**Crystals with the cubic Laves structure: formation energy and lattice parameter a**

This table holds 13 crystals with the cubic Laves structure. Each row gives the formation energy and lattice parameter a, calculated with PBE in VASP 6.6.1.

```
crystal  formation energy (eV/atom)   a (Å)
TaZn2                       −0.0728  7.1074
Ru2W                         0.3469  7.1108
MgPt2                       −0.5514  7.5003
NaPt2                       −0.3638  7.5760
MgW2                         0.5280  7.6004
CaPt2                       −0.9347  7.7115
CdAg2                        0.0289  7.8604
SrPt2                       −0.8464  7.8811
DyAl2                       −0.5134  7.8945
LaZn2                       −0.3250  8.0035
MgCd2                        0.0009  8.1898
SrAg2                       −0.2225  8.4356
In2Bi                        0.1416  8.9339
```

In this table the lattice parameter a and the formation energy show no clear relation. Follow one element down its group: MgPt2 −0.5514 eV/atom, CaPt2 −0.9347 eV/atom, SrPt2 −0.8464 eV/atom. The formation energy does not change in one direction. A similar lattice parameter a does not mean a similar formation energy. NaPt2 has 7.5760 Å and MgW2 has 7.6004 Å, but the formation energy is −0.3638 eV/atom for NaPt2 and 0.5280 eV/atom for MgW2.